For 7 films that contain oxygen, the table shows ionisation energy and band gap. These are results of r2SCAN+D4 calculations run in VASP 6.6.1. Relaxation of the structures was done first, with PBE.

| crystal | crystal structure | film | ionisation energy (eV) | band gap (eV) |
|---|---|---|---|---|
| Li2SO4(100) | P2_1/c | 8.1 Å | 7.6 | 6.6 |
| Al2O3(0001) | R-3c | 4.4 Å | 5.8 | 4.1 |
| MgO(110) | zinc blende | 6.5 Å | 5.8 | 3.4 |
| SiO2(001) | rutile | 6.7 Å | 7.3 | 3.0 |
| Mg3ZnO4(11-20) | P3m1 | 8.2 Å | 5.7 | 2.8 |
| LaCuSO(100) | P4/nmm | 8.0 Å | 4.1 | 1.9 |
| CdO(110) | zinc blende | 5.5 Å | 5.7 | 1.1 |

Of the crystals listed, Li2SO4(100) has the highest ionisation energy (7.6 eV). The lowest belongs to LaCuSO(100) (4.1 eV). The tendency is for the ionisation energy to be higher in crystals whose band gap is larger. Al2O3(0001) and SiO2(001) are an exception. The band gap of Al2O3(0001), 4.1 eV, exceeds that of SiO2(001), 3.0 eV, yet the ionisation energy of Al2O3(0001) is lower: 5.8 eV against 7.3 eV.